# Computed band gap and electron affinity of films that contain arsenic

We calculated band gap and electron affinity for 11 films that contain arsenic with RPBE in GPAW 26.7.0, and the results are collected in the table below. The geometries were taken as relaxed with PBE, a different method from the one used for these results.

| crystal | crystal structure | film | band gap (eV) | electron affinity (eV) |
|---|---|---|---|---|
| AlAs(110) | zinc blende | 4.1 Å | 2.0 | 3.389 |
| Ga2AsP(110) | Pmc2_1 | 6.9 Å | 1.5 | 3.533 |
| RbAsF6(11-20) | R-3 | 3.9 Å | 5.4 | 3.596 |
| Al2Ga2AsP3(010) | Cm | 9.8 Å | 1.6 | 3.835 |
| GaInAs2(11-20) | P3m1 | 8.4 Å | 1.2 | 3.863 |
| InAs(10-10) | wurtzite | 11.3 Å | 0.7 | 4.040 |
| Ge15As2N18(0001) | – | 8 Å, As at the surface | 0.9 | 4.318 |
| Ga2AsN(11-20) | P3m1 | 5.4 Å | 0.6 | 4.395 |
| Al3AsP2(100) | Pmn2_1 | 9.9 Å | 1.0 | 4.520 |
| Ga3AsP2(010) | Imm2 | 5.9 Å | 0.4 | 4.727 |
| Al5GaAs4P2(010) | Cm | 6.0 Å | 0.4 | 4.757 |

In most cases a larger electron affinity goes along with a smaller band gap. Compare Al3AsP2(100) with InAs(10-10): Al3AsP2(100) has the larger electron affinity, 4.520 eV against 4.040 eV, and still its band gap is larger, 1.0 eV against 0.7 eV. Of all the crystals listed, Al5GaAs4P2(010) has the largest electron affinity (4.757 eV) and AlAs(110) the smallest (3.389 eV).